Listed here are 6 crystals of two elements and their elastic constant C11, longitudinal speed of sound and volume per atom, each value calculated by LAMMPS with MEAM.

<table>
<tr><th>crystal</th><th>C11 (GPa)</th><th>longitudinal speed of sound (km/s)</th><th>volume per atom (Å³)</th></tr>
<tr><td>AlN (zinc blende)</td><td>288.85</td><td>10.007</td><td>10.397</td></tr>
<tr><td>FeCo8 (I4/mmm)</td><td>336.56</td><td>6.010</td><td>11.174</td></tr>
<tr><td>AlCo (CsCl type)</td><td>267.46</td><td>7.129</td><td>11.685</td></tr>
<tr><td>Mn3Fe5 (Im-3m)</td><td>221.21</td><td>5.845</td><td>11.937</td></tr>
<tr><td>Co5Pd3 (P-6m2)</td><td>325.89</td><td>5.515</td><td>12.607</td></tr>
<tr><td>AlPt (P2_13)</td><td>360.95</td><td>5.006</td><td>14.502</td></tr>
</table>

A larger volume per atom generally goes with a lower longitudinal speed of sound here, though not in every case. One exception: the volume per atom of AlCo is larger than that of FeCo8, 11.685 Å³ against 11.174 Å³, yet its longitudinal speed of sound, 7.129 km/s, is higher than 6.010 km/s.